### Calculated maximum atomic spin moments of crystals that contain cobalt

The table lists the maximum atomic spin moments of 8 crystals that contain cobalt, calculated with vdW-DF-cx in SIESTA 5.4.2. Structural relaxation was carried out earlier with a separate method, PBEsol. The mean atomic mass follows from the formula alone and does not come from the calculations.

| crystal | structure | max. spin moment of an atom (μB) | mean atomic mass (u) |
|---|---|---|---|
| Co2W | cubic Laves | 0.001 | 100.57 |
| Co2MoGe | Heusler | 0.730 | 71.61 |
| GaCoCuRu | P4mm | 0.944 | 73.32 |
| CoNiRu | P3m1 | 1.210 | 72.90 |
| Co3Ru | R-3m | 1.555 | 69.47 |
| Co2RhIr | P3m1 | 1.639 | 103.25 |
| CoRh | WC type | 1.710 | 80.92 |
| Fe2Co3Ni3 | P4mm | 2.697 | 58.07 |

The mean atomic mass does not follow the maximum atomic spin moment in any clear way here. The largest maximum atomic spin moment in the table belongs to Fe2Co3Ni3, at 2.697 μB, and the smallest maximum atomic spin moment to Co2W, at 0.001 μB.